# Crystals that contain tin, calculated formation energy, volume per atom and density

For 6 crystals that contain tin, formation energy, volume per atom and density were calculated with PBE using GPAW and are tabulated below. The formula alone gives the mean atomic mass. It is not a calculated result. Measured volumes are usually slightly smaller than those from PBE, so measured densities are slightly higher. Calculations of this kind cannot tell whether each crystal can be made, and some of them exist only on paper.

| crystal | structure | formation energy (eV/atom) | mean atomic mass (u) | volume per atom (Å³) | density (g/cm³) |
|---|---|---|---|---|---|
| Si5Ge4SnC2 | Cm | 0.25 | 47.8 | 18.700 | 4.2 |
| Si2Ge3Sn | Cc | 0.05 | 65.5 | 24.333 | 4.5 |
| V3Sn | Pm-3n | -0.08 | 67.9 | 15.307 | 7.4 |
| CaSnS3 | P4mm | -0.88 | 51.0 | 27.078 | 3.1 |
| Cs4SnPCl3 | P-6m2 | -1.23 | 87.5 | 48.279 | 3.0 |
| SrAl2SnO6 | Imm2 | -2.44 | 35.6 | 10.845 | 5.5 |

Where the volume per atom is larger, the density is mostly lower. The trend does not hold for Si2Ge3Sn and Si5Ge4SnC2. Si2Ge3Sn has the larger volume per atom, 24.333 Å³ against 18.700 Å³, but its density is higher, 4.5 g/cm³ against 4.2 g/cm³. The mean atomic mass of Si2Ge3Sn is 65.5 u, against 47.8 u for Si5Ge4SnC2. This is why Si2Ge3Sn is denser than Si5Ge4SnC2 despite its larger volume per atom. At 7.4 g/cm³, the density of V3Sn is the highest density in the table. At 3.0 g/cm³, that of Cs4SnPCl3 is the lowest density.